Below are the mean nearest-neighbour distance and surface energy of 12 films that contain barium. All values were calculated with PET-MAD-S 1.6 in UPET 0.3.1.

| crystal | crystal structure | film | mean nearest-neighbour distance (Å) | surface energy (J/m²) |
|---|---|---|---|---|
| BaCaGa4P4(11-20) | P-3m1 | 5.9 Å | 2.4502 | 0.86 |
| BaCu2As2(100) | I4/mmm | 10.5 Å | 2.5729 | 0.85 |
| BaMo3Te3(0001) | P6_3/m | 9.1 Å | 2.8090 | 0.84 |
| Ba2CdAs2(100) | Cmc2_1 | 9.1 Å | 2.8589 | 0.79 |
| BaCu(10-10) | P6_3/mmc | 7.8 Å | 2.7820 | 0.66 |
| BaTe(110) | rock salt | 17.5 Å | 3.4509 | 0.59 |
| Ba2AgSb(110) | Heusler | 5.9 Å | 3.4865 | 0.48 |
| BaO(001) | rock salt | 8.4 Å | 2.6913 | 0.47 |
| K5Ba2Sb3(100) | I4/mmm | 8.7 Å | 3.5209 | 0.37 |
| BaO2(001) | I4/mmm | 6.9 Å | 1.8679 | 0.34 |
| BaPb(010) | Cmcm | 12.9 Å | 3.4227 | 0.29 |
| Ba2N(10-11) | R-3m | 6.7 Å | 2.5531 | 0.28 |

Among these crystals, the mean nearest-neighbour distance is largest for K5Ba2Sb3(100) (3.5209 Å) and smallest for BaO2(001) (1.8679 Å). For these crystals, knowing the mean nearest-neighbour distance says little about the surface energy.